# Results for point defects in crystals that contain indium: maximum shift of a host atom and outward shift of the neighbours

Calculations with GFN1-xTB in tblite gave the maximum shift of a host atom and outward shift of the neighbours of 8 point defects in crystals that contain indium. These values are collected in the table.

```
crystal	crystal structure	defect	max. shift of a host atom (Å)	mean outward shift of neighbours (Å)
Al2Ga3InP6	Pm	In-on-Al antisite (site 1 of 2), cell of 24 atoms	0.256	0.214
AlGa4InP6	P3m1	In-on-Ga antisite (site 2 of 4), cell of 36 atoms	0.167	0.158
GaIn5P6	P3m1	In vacancy (site 3 of 5), cell of 35 atoms	0.137	-0.104
AlGa2In2P5	Cm	P vacancy (next to 2 Ga and 2 In), cell of 29 atoms	0.538	-0.145
AlIn2P3	P3m1	In vacancy (site 1 of 2), cell of 23 atoms	0.180	-0.167
YGa9In2N12	P1	N vacancy (site 12 of 12), cell of 23 atoms	0.301	-0.191
In4SbAsP2	Pmm2	As-on-In antisite (next to 2 P and 2 Sb), cell of 32 atoms	0.713	-0.332
In2AsP	P-4m2	P vacancy, cell of 31 atoms	0.542	-0.524
```

Crystals with a larger maximum shift of a host atom mostly have a smaller outward shift of the neighbours. The In-on-Al antisite in Al2Ga3InP6 and the In vacancy in GaIn5P6 break the tendency. With 0.256 Å, the maximum shift of a host atom of the In-on-Al antisite in Al2Ga3InP6 is larger than the 0.137 Å of the In vacancy in GaIn5P6. Its outward shift of the neighbours, 0.214 Å, is larger than the −0.104 Å of the In vacancy in GaIn5P6. For the In-on-Al antisite in Al2Ga3InP6, the outward shift of the neighbours is 0.214 Å. No other crystal here reaches that. At the other end stands the P vacancy in In2AsP, with −0.524 Å. The maximum shift of a host atom is almost equal for the P vacancy in AlGa2In2P5 (0.538 Å) and the P vacancy in In2AsP (0.542 Å). The outward shift of the neighbours is not: −0.145 Å for the P vacancy in AlGa2In2P5, −0.524 Å for the P vacancy in In2AsP. The crystals that contain gallium number 5. They have a mean outward shift of the neighbours of −0.014 Å. For the rest it is −0.341 Å.